## Calculated electron affinity and ionisation energy for sheets that contain sulfur

We start from 9 sheets that contain sulfur. For each of them the table gives the electron affinity and ionisation energy, calculated at the PBE+D3(BJ) level with VASP 6.6.1.

```json
[
  {"crystal": "Sb4Te4SeS", "form": "2 layers", "electron affinity (eV)": 4.315, "ionisation energy (eV)": 4.73},
  {"crystal": "Pt2Se3S", "form": "single layer", "electron affinity (eV)": 4.460, "ionisation energy (eV)": 4.76},
  {"crystal": "In3TeSeS", "form": "2 layers", "electron affinity (eV)": 4.450, "ionisation energy (eV)": 5.44},
  {"crystal": "NbS2Cl2", "form": "2 layers", "electron affinity (eV)": 4.018, "ionisation energy (eV)": 5.51},
  {"crystal": "In2SeS", "form": "4 layers", "electron affinity (eV)": 4.696, "ionisation energy (eV)": 5.57},
  {"crystal": "Bi4Se3S3", "form": "2 layers", "electron affinity (eV)": 5.171, "ionisation energy (eV)": 5.78},
  {"crystal": "HfS3", "form": "3 layers", "electron affinity (eV)": 4.837, "ionisation energy (eV)": 5.87},
  {"crystal": "TiSeS", "form": "2 layers", "electron affinity (eV)": 5.826, "ionisation energy (eV)": 6.15},
  {"crystal": "ZrS2", "form": "turned 180°, S over a deeper S", "electron affinity (eV)": 5.316, "ionisation energy (eV)": 6.34}
]
```

The electron affinity is largest for TiSeS, at 5.826 eV, and smallest for NbS2Cl2, at 4.018 eV. Compare the electron affinity with the ionisation energy: where one is larger, the other is usually higher too. Compare Pt2Se3S with NbS2Cl2. Although Pt2Se3S has the larger electron affinity of the two (4.460 eV against 4.018 eV), its ionisation energy of 4.76 eV is lower than the 5.51 eV of NbS2Cl2.